The following table presents the degree of spin polarisation near the Fermi level, density of states near the Fermi level and maximum atomic spin moment of 9 crystals of space group P4/mmm, as calculated with LAK using VASP. Structural relaxation preceded these calculations and was performed with r2SCAN. Unlike the other quantities, the mean atomic mass is determined by the formula alone and was not calculated.

| crystal | mean atomic mass (u) | degree of spin polarisation (%) | DOS within 0.2 eV of the Fermi level (states/eV per atom) | max. spin moment of an atom (μB) |
|---|---|---|---|---|
| BaHfFe2O6 | 52.35 | 42 | 0.30 | 4.0 |
| BaZrFe2O6 | 43.62 | 38 | 0.32 | 4.0 |
| Mn4Ga5Ni | 62.71 | 6 | 0.53 | 3.4 |
| Ba2ZrRuO6 | 56.29 | 86 | 0.21 | 1.5 |
| HfVO4 | 48.90 | 99 | 0.09 | 1.1 |
| Mn4Al5Ni | 41.34 | 15 | 0.52 | 3.0 |
| LaAl2FeO6 | 34.47 | 100 | 0.07 | 4.0 |
| Sr2RuSnO6 | 49.10 | 96 | 0.13 | 1.4 |
| Mn4In5Ni | 85.25 | 45 | 0.57 | 4.0 |

The density of states near the Fermi level and the degree of spin polarisation near the Fermi level vary largely in opposite directions: a higher density of states near the Fermi level usually coincides with a lower degree of spin polarisation near the Fermi level. Mn4In5Ni and BaZrFe2O6 do not follow the tendency. The density of states near the Fermi level is 0.57 states/eV per atom for Mn4In5Ni and 0.32 states/eV per atom for BaZrFe2O6, so higher for Mn4In5Ni, while the degree of spin polarisation near the Fermi level of Mn4In5Ni (45 %) is higher than that of BaZrFe2O6 (38 %). Taken as a group, the 6 crystals that contain oxygen reach a mean density of states near the Fermi level of 0.19 states/eV per atom. The mean for the rest of the table is 0.54 states/eV per atom. These calculations make no statement about whether the crystals can all be obtained, and certain of them are known only as computed structures.